### Results: minimum direct gaps for crystals that contain titanium

I used VASP 6.6.1 with r2SCAN to calculate the minimum direct gaps of the 8 crystals that contain titanium in this table. The structures were relaxed beforehand with PBE, not with the method used here. Mean atomic mass is taken from the formula and is not an output of the runs. I keep in mind that calculations like these say nothing about whether each crystal can be made, and some exist only on paper.

```
crystal,mean atomic mass (u),minimum direct gap (eV)
ZrTi3O8 (P3m1),30.23,3.86
ZrTiO4 (P2_12_12),33.85,3.08
Sr2HfTiO6 (I4/m),49.76,3.07
SrTiO3 (R3m),36.70,3.05
ZrHfTi2O8 (Amm2),41.12,2.77
TiSnO4 (Pmn2_1),38.43,2.10
HfTi2Pb3O9 (P4/mmm),69.32,1.98
TiSi5N8 (R-3m),21.45,1.35
```

The minimum direct gap and the mean atomic mass do not appear to be related in any clear way here.